### Table of outward shift of the neighbours, defect formation energy, maximum shift of a host atom and maximum gap near the Fermi level for point defects in crystals that contain gallium

Below are 9 point defects in crystals that contain gallium with their outward shift of the neighbours, defect formation energy, maximum shift of a host atom and maximum gap near the Fermi level, each calculated with PBEsol using the unnamed code.

| crystal | crystal structure | defect | mean outward shift of neighbours (Å) | defect formation energy (eV) | max. shift of a host atom (Å) | max. gap near the Fermi level (eV) |
|---|---|---|---|---|---|---|
| Al2GaInN4 | Cm | Ga vacancy (site 2 of 2), cell of 31 atoms | 0.206 | 7.50 | 0.23 | 0.80 |
| ZnAl3GaCdO8 | R3m | Al vacancy, cell of 27 atoms | 0.183 | 11.58 | 0.25 | 2.40 |
| GaCuW2O8 | P2 | W vacancy (4-fold site), cell of 23 atoms | 0.173 | 11.56 | 0.35 | 1.71 |
| GaBAs2 | R3m | As-on-Ga antisite, cell of 28 atoms | 0.115 | 1.89 | 0.28 | 0.26 |
| AlGaS3 | R3c | S-on-Al antisite, cell of 40 atoms | 0.068 | 4.96 | 0.22 | 0.67 |
| GaInCu2O4 | P-3m1 | Ga-on-Cu antisite, cell of 32 atoms | 0.032 | -0.14 | 0.12 | 0.21 |
| Sc3GaN4 | P4/mmm | Ga-on-Sc antisite (site 2 of 2), cell of 32 atoms | -0.009 | 4.29 | 0.03 | 0.47 |
| AlGaO3 | R-3 | Al-on-Ga antisite, cell of 40 atoms | -0.050 | -2.85 | 0.06 | 4.14 |
| Ga2Ag2Te3S | C2 | S-on-Te antisite (site 1 of 2), cell of 32 atoms | -0.230 | -0.30 | 0.30 | 0.36 |

The outward shift of the neighbours and the defect formation energy mostly rise together: a larger outward shift of the neighbours usually comes with a higher defect formation energy. Against the trend, the defect formation energy of the Ga vacancy in Al2GaInN4 is lower than that of the Al vacancy in ZnAl3GaCdO8, 7.50 eV against 11.58 eV, although its outward shift of the neighbours is larger, 0.206 Å against 0.183 Å. The Al vacancy in ZnAl3GaCdO8 shows the highest defect formation energy in the table, at 11.58 eV, while the Al-on-Ga antisite in AlGaO3 shows the lowest defect formation energy, at -2.85 eV.

The defects are neutral, and their energies refer to atoms exchanged with the pure elements.